The table lists lattice parameter a and density for 13 crystals of space group Pmm2 that contain tin, calculated at the GFN1-xTB level with tblite. Mean atomic masses derive from the chemical formulas, not from the calculations.

| crystal | a (Å) | density (g/cm³) | mean atomic mass (u) |
|---|---|---|---|
| GeSn | 4.2944 | 5.606 | 96 |
| Ge5Sn3 | 4.2616 | 5.509 | 90 |
| Ge11Sn5 | 4.2403 | 5.436 | 87 |
| SiGeSn2 | 4.2542 | 5.081 | 85 |
| Si3GeSn4 | 4.2054 | 4.775 | 79 |
| Si2Ge3Sn3 | 4.1956 | 4.885 | 79 |
| Si5Ge2Sn5 | 4.1893 | 4.598 | 73 |
| SiGeSn | 4.1344 | 4.674 | 73 |
| SiGe2Sn | 4.1684 | 4.747 | 73 |
| Si5Sn3 | 4.1128 | 4.046 | 62 |
| Si3Ge4Sn | 4.0980 | 4.250 | 62 |
| Si7Sn | 4.0093 | 2.852 | 39 |
| Si11Sn | 3.9937 | 2.615 | 36 |

GeSn has the largest lattice parameter a (4.2944 Å), Si11Sn the smallest (3.9937 Å). Where the mean atomic mass is higher, the lattice parameter a is usually larger too. The trend does not hold for Ge11Sn5 and SiGeSn2: with a higher mean atomic mass (87 u against 85 u), Ge11Sn5 has a smaller lattice parameter a (4.2403 Å against 4.2542 Å). Averaged over the 10 crystals that contain germanium, the lattice parameter a is 4.2042 Å. The remaining crystals average 4.0386 Å.